The following table collects calculated mean nearest-neighbour distance, formation energy and band gap for 12 crystals of 5 elements. We obtain them with PBE in VASP 6.6.1. The formula alone fixes the mean atomic mass, so this column does not depend on the calculations.

```
crystal        structure  mean nearest-neighbour distance (Å)  mean atomic mass (u)  formation energy (eV/atom)  band gap (eV)
Mg2ZnCdAgAu        P-6m2                               2.7678                  88.5                      -0.235            0.0
Fe2PbAs2H2O10       C2/m                               1.6330                  37.1                      -1.175            0.0
InFeCo4NiSb          R3m                               2.5345                  73.4                       0.057            0.0
KSrNbWO6           F-43m                               2.1601                  49.9                      -2.520            0.0
BaZrAl4Si2Ge2       P2/m                               2.6010                  53.8                      -0.204            0.0
Zn6Hg4Te5Se4S         Pm                               2.5751                 109.0                      -0.373            0.0
AlGa2InAs2N2          Pm                               2.1112                  57.4                      -0.216            0.0
Mg2Zn2Cd2SO5          Cm                               2.0607                  43.0                      -1.487            0.2
Y2AlGa3In2N8          Pm                               2.0222                  47.2                      -0.580            0.9
Ba2SrCaTi4O12     I4/mmm                               2.1476                  39.3                      -3.100            1.8
Zr2Zn4SiGeN8          P1                               1.9098                  41.0                      -0.655            2.2
Sr2MgNb2PbO9       P-3m1                               2.1477                  49.1                      -2.677            2.9
```

The smallest mean nearest-neighbour distance belongs to Fe2PbAs2H2O10 (1.6330 Å), the largest mean nearest-neighbour distance to Mg2ZnCdAgAu (2.7678 Å). When we move to crystals whose mean atomic mass is higher, the mean nearest-neighbour distance mostly becomes larger too. Y2AlGa3In2N8 runs against this tendency: its mean atomic mass is higher than that of Ba2SrCaTi4O12 (47.2 u against 39.3 u), yet its mean nearest-neighbour distance is smaller (2.0222 Å against 2.1476 Å).